The volume per atom and density shown here for 13 crystals of space group P3m1 were obtained by calculation, with MACE-MPA-0 as the method and MACE as the program. The column for mean atomic mass is determined by the formula alone, not by the calculations.

```
crystal,volume per atom (Å³),density (g/cm³),mean atomic mass (u)
CdHg2Te2Se,34.75,6.75,141.29
AlAuTe2,31.80,6.25,119.79
Zn5PbTe5Se,31.25,5.54,104.26
SnPb2Se2S,28.42,7.04,120.52
GaIn5As3N3,17.54,7.18,75.88
Si3Ge2PbC2,16.66,5.74,57.59
CuBiO2,16.42,7.70,76.13
CuAgIrRu,14.55,13.25,116.18
SrSnO3,14.33,5.89,50.87
MgZnGeO3,13.57,4.29,35.05
YAl2BN4,11.48,3.79,26.21
HfMoCN,11.34,11.00,75.11
LaScAl2O6,11.31,4.90,33.38
```

- As a rule, though not a strict one, the crystals with a larger volume per atom are also those with a higher mean atomic mass.
- The tendency does not always hold. For GaIn5As3N3 the volume per atom is 17.54 Å³, for CuAgIrRu it is 14.55 Å³. The mean atomic mass of GaIn5As3N3 is 75.88 u, which is lower than the 116.18 u of CuAgIrRu.
- SrSnO3 and HfMoCN also fail to follow the pattern. The values 14.33 Å³ and 11.34 Å³ give SrSnO3 the larger volume per atom, but SrSnO3 reaches a mean atomic mass of 50.87 u, which is lower than the 75.11 u of HfMoCN.